Computed values of the band gap, lattice parameter a and density are given for 10 crystals of space group Fmm2 that contain phosphorus. We used PBEsol within VASP.

```
crystal       band gap (eV)  a (Å)  density (g/cm³)
Cs2Zr2Au2PN3            0.7  7.133              5.8
Rb2Zr2Au2PN3            0.6  7.064              5.5
Ga3InSb2P2              0.0  8.273              5.1
K2Zr2Au2PN3             0.4  7.037              5.1
Ga2In2SbP3              0.3  8.176              4.9
Ga2In2AsP3              0.6  8.039              4.8
Al2B2Sb3P               0.0  7.641              4.6
Al4P2TeSe               0.0  6.228              3.8
Al2Ga2AsP3              1.3  7.791              3.6
ScAl3Ga4P8              1.5  7.772              3.2
```

The density spans from 3.2 g/cm³ for ScAl3Ga4P8 to 5.8 g/cm³ for Cs2Zr2Au2PN3. We find no clear trend between the band gap and the density. The density increases monotonically in K2Zr2Au2PN3 5.1 g/cm³, Rb2Zr2Au2PN3 5.5 g/cm³, Cs2Zr2Au2PN3 5.8 g/cm³, where one element goes down its group. The mean density is 3.8 g/cm³ over the 4 crystals that contain aluminium. It is 5.2 g/cm³ over the remaining crystals.